## Computed formation energy and mean nearest-neighbour distance for crystals that contain germanium

This table covers 10 crystals that contain germanium. For each it gives formation energy and mean nearest-neighbour distance, as calculated with PBE using VASP.

| crystal | structure | formation energy (eV/atom) | mean nearest-neighbour distance (Å) |
|---|---|---|---|
| SrCaAl7Ge | P4mm | -0.232 | 2.77 |
| ZrNbSiGe | Pmm2 | -0.399 | 2.68 |
| TaPdGe | P4/nmm | -0.204 | 2.64 |
| W4Si7Ge | Pm | -0.273 | 2.61 |
| V2WGe6 | C222 | -0.074 | 2.61 |
| CeCo2GeSn | I4mm | -0.410 | 2.52 |
| Si5Ge7 | P3 | 0.032 | 2.41 |
| HfSiGe3SnP8 | Pm | 0.067 | 2.35 |
| Si7Ge3Sn3C | Cm | 0.197 | 2.31 |
| CrCuGe2O6 | R3 | -1.416 | 1.92 |

Of these crystals, Si7Ge3Sn3C has the highest formation energy, at 0.197 eV/atom. CrCuGe2O6 has the lowest formation energy, at -1.416 eV/atom. Sorting these crystals by mean nearest-neighbour distance gives no clear order in formation energy. Crystals that contain silicon, 5 of them, have a mean formation energy of -0.075 eV/atom. The remaining ones have a mean of -0.467 eV/atom.

These calculations do not tell whether each crystal can be made. Some of them exist only on paper.